This entry records calculated electron affinity and mean nearest-neighbour distance for 9 films that contain magnesium. All values were obtained with PBE as implemented in VASP.

```
crystal,crystal structure,film,electron affinity (eV),mean nearest-neighbour distance (Å)
Mg2Sn2TeSeC2(11-20),–,"8 Å, Se at the surface",4.387,2.278
MgCdO2(110),P4/mmm,9.2 Å,3.871,2.195
Mg2Pb(110),antifluorite,4.9 Å,3.385,2.987
Mg3TeSeS(11-20),P3m1,4.3 Å,3.157,2.484
Mg3Zn2O5(110),I4/mmm,6.4 Å,2.984,2.120
Mg2ZnO3(010),Immm,6.4 Å,2.720,2.119
Mg3ZnO4(100),I4/mmm,4.3 Å,2.674,2.121
MgSiN2(010),Pna2_1,13.0 Å,2.520,1.808
MgO(001),rock salt,4.3 Å,1.975,2.124
```

- Of the crystals in the table, Mg2Pb(110) has the largest mean nearest-neighbour distance (2.987 Å) and MgSiN2(010) the smallest (1.808 Å).
- A larger mean nearest-neighbour distance generally goes together with a larger electron affinity in this table.
- The tendency does not hold for MgO(001) and Mg2ZnO3(010). Although the mean nearest-neighbour distance of MgO(001) is larger (2.124 Å, compared with 2.119 Å), its electron affinity of 1.975 eV is smaller than the 2.720 eV of Mg2ZnO3(010).
- Although the mean nearest-neighbour distance is almost identical for Mg3Zn2O5(110) and MgO(001), at 2.120 Å and 2.124 Å, their electron affinity differs markedly: 2.984 eV against 1.975 eV.